Mean nearest-neighbour distance, maximum atomic spin moment and maximum zone-centre phonon frequency without LO shift calculated for crystals of the CsCl type

We calculated the mean nearest-neighbour distance, maximum atomic spin moment and maximum zone-centre phonon frequency without LO shift of 7 crystals of the CsCl type with PBE, using VASP, and collect the results in the table below. Unlike the other columns, the mean atomic mass does not result from the calculations and is obtained from the formula alone.

| crystal | mean nearest-neighbour distance (Å) | mean atomic mass (u) | max. spin moment of an atom (μB) | max. phonon at Γ, no LO shift (cm⁻¹) |
|---|---|---|---|---|
| EuMg | 3.4635 | 88 | 6.61 | 179 |
| EuCu | 3.1345 | 108 | 6.57 | 119 |
| FeNi | 2.4691 | 57 | 2.79 | 203 |
| CoAg | 2.6568 | 83 | 1.75 | 209 |
| GdCu | 3.0418 | 110 | 6.81 | 124 |
| NiCu | 2.4566 | 61 | 0.18 | 255 |
| FePd | 2.6411 | 81 | 3.10 | 168 |

Of all entries, the mean nearest-neighbour distance is largest for EuMg, at 3.4635 Å, and smallest for NiCu, at 2.4566 Å. A larger mean nearest-neighbour distance is, for most of the crystals, accompanied by a higher mean atomic mass. This trend is not without exceptions. EuMg has a larger mean nearest-neighbour distance than GdCu (3.4635 Å against 3.0418 Å), yet its mean atomic mass is lower (88 u against 110 u).